The table lists the minimum direct gaps of 11 crystals of three elements, calculated with AM05 in SIESTA 5.4.2. Lattice parameters and atomic positions were fixed at the values from an r2SCAN relaxation. The mean atomic mass is not a calculated result but follows from the chemical formula.

<table>
<tr><th>crystal</th><th>structure</th><th>mean atomic mass (u)</th><th>minimum direct gap (eV)</th></tr>
<tr><td>HfSiO4</td><td>P6_3mc</td><td>45</td><td>5.4</td></tr>
<tr><td>LiNbO3</td><td>R3c</td><td>30</td><td>3.5</td></tr>
<tr><td>MgZn2O3</td><td>I4/mmm</td><td>34</td><td>2.7</td></tr>
<tr><td>Ga5BN6</td><td>R3</td><td>37</td><td>2.5</td></tr>
<tr><td>CaTiO3</td><td>I4/mcm</td><td>27</td><td>2.3</td></tr>
<tr><td>MgCrO4</td><td>I4_1/amd</td><td>23</td><td>2.0</td></tr>
<tr><td>Si3Sn3N8</td><td>R3</td><td>39</td><td>1.5</td></tr>
<tr><td>TiMnO3</td><td>R-3</td><td>30</td><td>1.5</td></tr>
<tr><td>TaNbO5</td><td>I4mm</td><td>51</td><td>1.1</td></tr>
<tr><td>TiSiC2</td><td>P6_3mc</td><td>25</td><td>1.0</td></tr>
<tr><td>Ga2BAs3</td><td>P3m1</td><td>63</td><td>0.3</td></tr>
</table>

Of all entries, HfSiO4 has the largest minimum direct gap, at 5.4 eV, and Ga2BAs3 the smallest minimum direct gap, at 0.3 eV. The table shows no clear relation between minimum direct gap and mean atomic mass. Averaged over the 7 crystals that contain oxygen, the minimum direct gap is 2.6 eV, against 1.3 eV for the rest.